**Computed elastic constant C33, elastic constant C44 and formation energy for crystals of space group P-3m1**

The values in the table are the elastic constant C33, elastic constant C44 and formation energy of 13 crystals of space group P-3m1, each calculated with MACE-MPA-0+D3(BJ) in MACE.

| crystal | C33 (GPa) | C44 (GPa) | formation energy (eV/atom) |
|---|---|---|---|
| LaSc2N3 | 359.13 | 114 | −1.7853 |
| MgH2O2 | 96.66 | 34 | −1.9501 |
| GaInTeSe | 30.29 | 8 | −0.3778 |
| K3TaSb2O9 | 285.07 | 123 | −2.1706 |
| Bi4P2Se3 | 51.94 | 20 | −0.1937 |
| Ba2CaTi3O9 | 335.42 | 97 | −3.3051 |
| Bi4As2Se3 | 46.09 | 24 | −0.2277 |
| SiSn3Se8 | 27.48 | 8 | −0.3659 |
| Zr2Hf3S10 | 48.85 | 7 | −1.6747 |
| ScGa2InO6 | 256.73 | 98 | −2.4342 |
| CaMg2As2 | 97.85 | 43 | −0.9683 |
| Zr2SeS3 | 44.27 | 7 | −1.5651 |
| Sc2CdSnO6 | 73.65 | 18 | −2.4804 |

Crystals with a higher formation energy mostly had a lower elastic constant C33. One exception was LaSc2N3 compared with Sc2CdSnO6. Its formation energy was higher, at −1.7853 eV/atom versus −2.4804 eV/atom, but its elastic constant C33, at 359.13 GPa, was higher than the 73.65 GPa of Sc2CdSnO6. No crystal in the table exceeded the formation energy of Bi4P2Se3, which came to −0.1937 eV/atom, and none fell below the −3.3051 eV/atom of Ba2CaTi3O9.